**Mean nearest-neighbour distance and density of states near the Fermi level for a set of films that contain silicon**

The table below lists the mean nearest-neighbour distance and density of states near the Fermi level of 7 films that contain silicon, calculated with PBE in the unnamed plane-wave code.

| crystal | crystal structure | film | mean nearest-neighbour distance (Å) | DOS within 0.2 eV of the Fermi level (states/eV per atom) |
|---|---|---|---|---|
| W2MoSi6(010) | Fmmm | 3.9 Å | 2.52 | 1.124 |
| WMoSi4(100) | C2/m | 4.1 Å | 2.52 | 0.768 |
| CoSi(110) | CsCl type | 13.8 Å | 2.36 | 0.604 |
| NiPdSi2(010) | P2_1/m | 5.1 Å | 2.29 | 0.368 |
| Si6Ge2SnC3(010) | Cm | 16.2 Å | 2.04 | 0.201 |
| CoNi2PtSi6Ge2(11-20) | – | 8 Å, Pt at the surface | 2.36 | 0.195 |
| Al4SiC2(11-20) | R-3m | 8.9 Å | 2.05 | 0.073 |

On the whole, the mean nearest-neighbour distance is larger where the density of states near the Fermi level is higher, though the tendency is not strict. Comparing NiPdSi2(010) with CoNi2PtSi6Ge2(11-20) gives a counterexample. The density of states near the Fermi level is higher for NiPdSi2(010) (0.368 states/eV per atom against 0.195 states/eV per atom), while the mean nearest-neighbour distance is smaller (2.29 Å against 2.36 Å).